# Calculated values of density of states near the Fermi level, outward shift of the neighbours and maximum shift of a host atom for selenium vacancies

Calculations with PBE+D3(BJ) in VASP were made for 13 selenium vacancies, and the density of states near the Fermi level, outward shift of the neighbours and maximum shift of a host atom obtained from them are listed below.

```
crystal	crystal structure	defect	DOS within 0.4 eV of the Fermi level (states/eV per atom)	mean outward shift of neighbours (Å)	max. shift of a host atom (Å)
ReWMo2Se8	Pmm2	Se vacancy (next to 1 Mo and 2 W), cell of 23 atoms	0.296	-0.064	0.09
NbWSe2S2	P3m1	Se vacancy (next to 3 W), cell of 23 atoms	0.444	-0.055	0.07
PtSe2	CdI2 type	Se vacancy, −2% biaxial strain in the (0001) plane, cell of 26 atoms	0.316	-0.005	0.09
Pt4Te2Se3S3	Pm	Se vacancy (site 3 of 3), cell of 23 atoms	0.284	0.003	0.12
Pt3Se5S	P3m1	Se vacancy (site 1 of 5), cell of 35 atoms	0.275	0.016	0.08
GeSn3Se8	C2/m	Se vacancy (site 1 of 4), cell of 23 atoms	0.218	0.025	0.56
TaMoSe2S2	R3m	Se vacancy (next to 3 Ta), cell of 23 atoms	0.226	0.151	0.34
TiPtSe4	P-3m1	Se vacancy (next to 3 Ti), cell of 23 atoms	0.451	0.268	0.29
Ti3TaSe8	P-3m1	Se vacancy (site 2 of 4), cell of 35 atoms	0.464	0.271	0.30
TaVSe4	P-6m2	Se vacancy (next to 3 V), cell of 23 atoms	0.617	0.272	0.72
HfTi4Se10	P-3m1	Se vacancy (site 4 of 5), cell of 44 atoms	0.378	0.294	0.33
ZrTeSe	P-6m2	Se vacancy, cell of 23 atoms	0.485	0.296	0.99
ZrTiSe4	P2/m	Se vacancy (next to 2 Ti and 1 Zr), cell of 23 atoms	0.350	0.337	0.36
```

- The outward shift of the neighbours and the maximum shift of a host atom went largely together: a larger outward shift of the neighbours usually came with a larger maximum shift of a host atom.
- One exception was the Se vacancy in Ti3TaSe8: its outward shift of the neighbours was larger than that of the Se vacancy in GeSn3Se8 (0.271 Å against 0.025 Å), yet its maximum shift of a host atom, 0.30 Å, was smaller than the 0.56 Å of the Se vacancy in GeSn3Se8.
- The largest outward shift of the neighbours in the table was that of the Se vacancy in ZrTiSe4, 0.337 Å, and the smallest was that of the Se vacancy in ReWMo2Se8, -0.064 Å.
- The mean outward shift of the neighbours was 0.292 Å for the 4 crystals that contain titanium and 0.071 Å for the others.
- For the Se vacancy in Ti3TaSe8 and the Se vacancy in TaVSe4, the outward shift of the neighbours was almost the same (0.271 Å and 0.272 Å), while the maximum shift of a host atom was not (0.30 Å and 0.72 Å).